**Table of Fermi velocity and density of states near the Fermi level for crystals that contain ruthenium**

Below are calculated values of the Fermi velocity and density of states near the Fermi level for 13 crystals that contain ruthenium. The method is PBE, and the program is SIESTA. The mean atomic mass follows directly from the formula. No calculation is needed for it.

```json
[
  {"crystal": "HfRu (CsCl type)", "mean Fermi velocity (×10⁵ m/s)": 6.8, "mean atomic mass (u)": 140, "DOS within 0.2 eV of the Fermi level (states/eV per atom)": 0.233},
  {"crystal": "LiGa2Ru (Heusler)", "mean Fermi velocity (×10⁵ m/s)": 7.0, "mean atomic mass (u)": 62, "DOS within 0.2 eV of the Fermi level (states/eV per atom)": 0.427},
  {"crystal": "Ti2MnRu (P4/mmm)", "mean Fermi velocity (×10⁵ m/s)": 4.3, "mean atomic mass (u)": 63, "DOS within 0.2 eV of the Fermi level (states/eV per atom)": 0.596},
  {"crystal": "LuRuS2 (R-3m)", "mean Fermi velocity (×10⁵ m/s)": 4.0, "mean atomic mass (u)": 85, "DOS within 0.2 eV of the Fermi level (states/eV per atom)": 0.742},
  {"crystal": "LiCrRu2 (Heusler)", "mean Fermi velocity (×10⁵ m/s)": 3.5, "mean atomic mass (u)": 65, "DOS within 0.2 eV of the Fermi level (states/eV per atom)": 0.819},
  {"crystal": "IrRu3 (Imm2)", "mean Fermi velocity (×10⁵ m/s)": 5.8, "mean atomic mass (u)": 124, "DOS within 0.2 eV of the Fermi level (states/eV per atom)": 0.840},
  {"crystal": "MgRuAs2 (R3m)", "mean Fermi velocity (×10⁵ m/s)": 3.2, "mean atomic mass (u)": 69, "DOS within 0.2 eV of the Fermi level (states/eV per atom)": 0.953},
  {"crystal": "IrRu2 (CdI2 type)", "mean Fermi velocity (×10⁵ m/s)": 5.7, "mean atomic mass (u)": 131, "DOS within 0.2 eV of the Fermi level (states/eV per atom)": 0.983},
  {"crystal": "RhRu (P-3m1)", "mean Fermi velocity (×10⁵ m/s)": 4.3, "mean atomic mass (u)": 102, "DOS within 0.2 eV of the Fermi level (states/eV per atom)": 1.094},
  {"crystal": "Co2RuSi (Heusler)", "mean Fermi velocity (×10⁵ m/s)": 2.6, "mean atomic mass (u)": 62, "DOS within 0.2 eV of the Fermi level (states/eV per atom)": 1.139},
  {"crystal": "NiIrRu2 (Pmm2)", "mean Fermi velocity (×10⁵ m/s)": 3.0, "mean atomic mass (u)": 113, "DOS within 0.2 eV of the Fermi level (states/eV per atom)": 1.281},
  {"crystal": "NiPtRu2 (P3m1)", "mean Fermi velocity (×10⁵ m/s)": 3.1, "mean atomic mass (u)": 114, "DOS within 0.2 eV of the Fermi level (states/eV per atom)": 1.360},
  {"crystal": "VRuSi (half-Heusler)", "mean Fermi velocity (×10⁵ m/s)": 2.2, "mean atomic mass (u)": 60, "DOS within 0.2 eV of the Fermi level (states/eV per atom)": 1.536}
]
```

The Fermi velocity of LiGa2Ru is 7.0 ×10⁵ m/s, the highest in the table. The Fermi velocity of VRuSi is 2.2 ×10⁵ m/s, the lowest. In most cases, a higher density of states near the Fermi level goes with a lower Fermi velocity. IrRu2 and LuRuS2 go against this tendency. The density of states near the Fermi level of IrRu2 is higher, 0.983 states/eV per atom against 0.742 states/eV per atom. Yet its Fermi velocity is higher, 5.7 ×10⁵ m/s against 4.0 ×10⁵ m/s.